We calculated elastic constant C44, shear modulus and elastic constant C12 for 11 crystals that contain barium. The method was SevenNet-l3i5+D3(BJ), and the program was SevenNet.

```
crystal       structure  C44 (GPa)  shear modulus (GPa)  C12 (GPa)
Ba2SnPbF8          P4mm        8.9                 13.0        1.6
Ba2HfTiSe6        Fm-3m       17.0                 24.6       38.1
BaSrSO              R3m       40.7                 30.8       41.7
BaHgAsF          P4/nmm       16.8                 19.1       42.8
Ba2Hf7S16           R-3       33.0                 32.4       62.6
BaGaBCl2O3       P6_3/m        7.7                 19.0       63.6
Ba2ZrPbO6        P4/mmm       67.0                 76.3       71.0
Ba5Ta2Nb2O15      P-3m1       46.8                 57.6       77.0
Ba2ZrSnO6        P4/mmm       85.8                 93.1       78.1
BaNaHfNbO6        F-43m       76.7                 96.3       83.1
BaZrO3           I4/mcm       41.0                 67.8       89.3
```

The elastic constant C44 and the shear modulus tend to rise together. Ba2SnPbF8 and BaGaBCl2O3 go against the tendency. The elastic constant C44 is higher for Ba2SnPbF8, at 8.9 GPa against 7.7 GPa. Its shear modulus is still lower, at 13.0 GPa against 19.0 GPa.